Calculated transverse speed of sound, elastic constant C44 and mean nearest-neighbour distance of crystals that contain carbon

We report the transverse speed of sound, elastic constant C44 and mean nearest-neighbour distance of 13 crystals that contain carbon. The values were obtained from PET-MAD-S 1.6 calculations in UPET.

<table>
<tr><th>crystal</th><th>structure</th><th>transverse speed of sound (km/s)</th><th>C44 (GPa)</th><th>mean nearest-neighbour distance (Å)</th></tr>
<tr><td>Nb4Ru2CN</td><td>P-3m1</td><td>2.61</td><td>25.2</td><td>2.323</td></tr>
<tr><td>Ca3Hf3Si2C2</td><td>P-4m2</td><td>3.28</td><td>54.4</td><td>2.439</td></tr>
<tr><td>Si9C</td><td>R3m</td><td>4.99</td><td>58.7</td><td>2.213</td></tr>
<tr><td>Si4GeC</td><td>P3m1</td><td>4.43</td><td>58.9</td><td>2.170</td></tr>
<tr><td>NbVC</td><td>I-4m2</td><td>3.52</td><td>83.2</td><td>2.036</td></tr>
<tr><td>HfNbSiC</td><td>R3m</td><td>3.04</td><td>91.8</td><td>2.346</td></tr>
<tr><td>Ti3MoC4</td><td>I4/mmm</td><td>5.27</td><td>131.1</td><td>2.160</td></tr>
<tr><td>HfNbCN</td><td>P3m1</td><td>3.96</td><td>142.2</td><td>2.241</td></tr>
<tr><td>LuAl3C3</td><td>P6_3/mmc</td><td>4.94</td><td>151.1</td><td>2.082</td></tr>
<tr><td>Zr2Mo2SiC3</td><td>P6_3mc</td><td>4.02</td><td>162.3</td><td>2.264</td></tr>
<tr><td>Ti4TaC2N3</td><td>R3m</td><td>4.69</td><td>189.0</td><td>2.138</td></tr>
<tr><td>GeSiC2</td><td>I-42d</td><td>5.96</td><td>213.3</td><td>1.914</td></tr>
<tr><td>SiC</td><td>rock salt</td><td>7.87</td><td>365.9</td><td>2.017</td></tr>
</table>

Of all crystals listed, Ca3Hf3Si2C2 has the largest mean nearest-neighbour distance (2.439 Å), while GeSiC2 has the smallest mean nearest-neighbour distance (1.914 Å). In most cases, the crystals with the larger mean nearest-neighbour distance have the lower transverse speed of sound. The tendency does not hold for Si9C and NbVC. Although Si9C has a larger mean nearest-neighbour distance, 2.213 Å compared with 2.036 Å, its transverse speed of sound of 4.99 km/s is higher than the 3.52 km/s of NbVC. NbVC and SiC have nearly the same mean nearest-neighbour distance, 2.036 Å and 2.017 Å, but their transverse speed of sound differs clearly, 3.52 km/s against 7.87 km/s.